For this report I calculated the surface energy, band gap and ionisation energy of 10 films with (11-20) faces, using PBEsol in GPAW 26.7.0, and the results are gathered in the table below.

```
crystal           crystal structure    film  surface energy (J/m²)  band gap (eV)  ionisation energy (eV)
YHSe(11-20)                   P-6m2   9.5 Å                   1.24            1.6                    4.75
YNbSN2(11-20)                 P-6m2   5.5 Å                   1.03            1.1                    5.41
Si7C(11-20)                    P3m1   9.1 Å                   0.81            0.4                    4.95
Ca4Sb2Se(11-20)               P-6m2   7.4 Å                   0.59            0.7                    3.68
NaInSe2(11-20)                 R-3m   5.9 Å                   0.49            1.0                    4.69
Al2PN(11-20)                   P3m1   6.9 Å                   0.48            1.5                    5.31
ZrHgS3(11-20)                  R-3c   6.6 Å                   0.45            0.7                    6.01
Mg4TeSeS2(11-20)               P3m1  10.5 Å                   0.41            2.3                    5.60
CdTe(11-20)                wurtzite   9.2 Å                   0.24            1.7                    5.41
Na3I2Br(11-20)                P-6m2   4.3 Å                   0.14            4.1                    6.56
```

YHSe(11-20) comes out with the highest surface energy in the table, 1.24 J/m², whilst Na3I2Br(11-20) has the lowest surface energy, 0.14 J/m². In most cases a higher ionisation energy goes with a lower surface energy. YNbSN2(11-20) and NaInSe2(11-20) are a case where the tendency fails, since YNbSN2(11-20) has the higher ionisation energy (5.41 eV compared with 4.69 eV) but a surface energy that is higher (1.03 J/m² compared with 0.49 J/m²). A further exception is found with YHSe(11-20) and Ca4Sb2Se(11-20). Here YHSe(11-20) has the higher ionisation energy (4.75 eV against 3.68 eV), yet its surface energy is higher than that of Ca4Sb2Se(11-20) (1.24 J/m² against 0.59 J/m²).